The table below lists the bulk modulus and volume per atom of 20 crystals that contain aluminium, all calculated with PET-OMat-S in UPET.

\begin{tabular}{lrrr}
\hline
crystal & structure & bulk modulus (GPa) & volume per atom (Å³) \\
\hline
RbAlO2 & Fd-3m & 88.9 & 16.69 \\
Al3InCo2Ni2 & I4mm & 152.3 & 12.77 \\
Al2GaSb3 & Imm2 & 48.4 & 30.17 \\
Zn2Al2Pd5Pt7 & I-42m & 179.2 & 15.01 \\
CaZrAl8 & C2/m & 65.5 & 19.28 \\
Al2GaB3As6 & Cm & 87.3 & 18.45 \\
Al2GaInS6 & R3 & 84.2 & 19.03 \\
ScAlIn2N4 & Fmmm & 175.8 & 11.60 \\
AlGa2In3P6 & C2 & 68.3 & 23.51 \\
YSc2Al2N5 & C2/m & 188.1 & 11.04 \\
Sc2Al2GaInN6 & P1 & 185.6 & 10.55 \\
AlGa4In7As12 & P1 & 52.0 & 27.11 \\
Al6CoRh & P-6m2 & 127.8 & 14.91 \\
Al2Ni & antifluorite & 106.3 & 15.24 \\
Al7Sb2As2P3 & P1 & 66.3 & 23.96 \\
AlIn2SbN2 & Pm & 66.9 & 19.79 \\
Al2GaIn9N12 & P31m & 128.8 & 14.79 \\
La4AlFe3O12 & Im-3m & 78.6 & 11.93 \\
AlFe4Pd2Bi & R3m & 109.7 & 14.98 \\
Zr4Al2CN & P-31m & 124.2 & 17.00 \\
\hline
\end{tabular}

The volume per atom and the bulk modulus mostly move in opposite directions here, with a larger volume per atom usually meaning a lower bulk modulus. An example that does not fit is Zr4Al2CN, whose volume per atom of 17.00 Å³ is larger than the 11.93 Å³ of La4AlFe3O12, while its bulk modulus, at 124.2 GPa, is higher than the 78.6 GPa of La4AlFe3O12. The 3 crystals that contain scandium have a mean bulk modulus of 183.2 GPa, the others one of 96.2 GPa.